Table of bulk modulus and lattice parameter a for 8 crystals with the antifluorite structure. The calculations were done in Quantum ESPRESSO with PBEsol.

| crystal | bulk modulus (GPa) | a (Å) |
|---|---|---|
| K2S | 20.8 | 7.3094 |
| Mg2Si | 56.1 | 6.3240 |
| Ca2Pb | 30.9 | 7.5233 |
| Ir2P | 306.4 | 5.5325 |
| Hg2Ge | 54.9 | 6.5786 |
| In2Pt | 109.0 | 6.3524 |
| Ga2Pt | 130.6 | 5.9204 |
| Cd2C | 99.9 | 5.7911 |

Roughly speaking, lattice parameter a runs against bulk modulus: a higher bulk modulus mostly goes with a smaller lattice parameter a. Compare Ca2Pb with K2S: bulk modulus is 30.9 GPa and 20.8 GPa, lattice parameter a is 7.5233 Å and 7.3094 Å. So Ca2Pb has the higher bulk modulus but the larger lattice parameter a.